**C-axis product of resistivity and mean free path and Fermi velocity computed for crystals of two elements**

Below are the c-axis product of resistivity and mean free path and Fermi velocity of 8 crystals of two elements. The calculations used PBE as implemented in VASP.

```
crystal         c-axis product of resistivity and mean free path (×10⁻¹⁶ Ω m²)  mean Fermi velocity (×10⁵ m/s)
BaRu2 (P6/mmm)                                                            24.9                           3.432
NbIr (P4/mmm)                                                              6.3                           6.081
AlNi (WC type)                                                             6.5                           6.132
CoAg (P4/nmm)                                                             14.5                           3.653
Cu3Rh (R-3m)                                                               9.0                           4.116
IrMo (R-3m)                                                                7.1                           6.229
CoRh (P3m1)                                                               10.4                           2.835
Ni3Pt (P-6m2)                                                              5.3                           1.915
```

Knowing the c-axis product of resistivity and mean free path of a crystal in this table tells little about its Fermi velocity. The Fermi velocity is highest for IrMo, at 6.229 ×10⁵ m/s, and lowest for Ni3Pt, at 1.915 ×10⁵ m/s.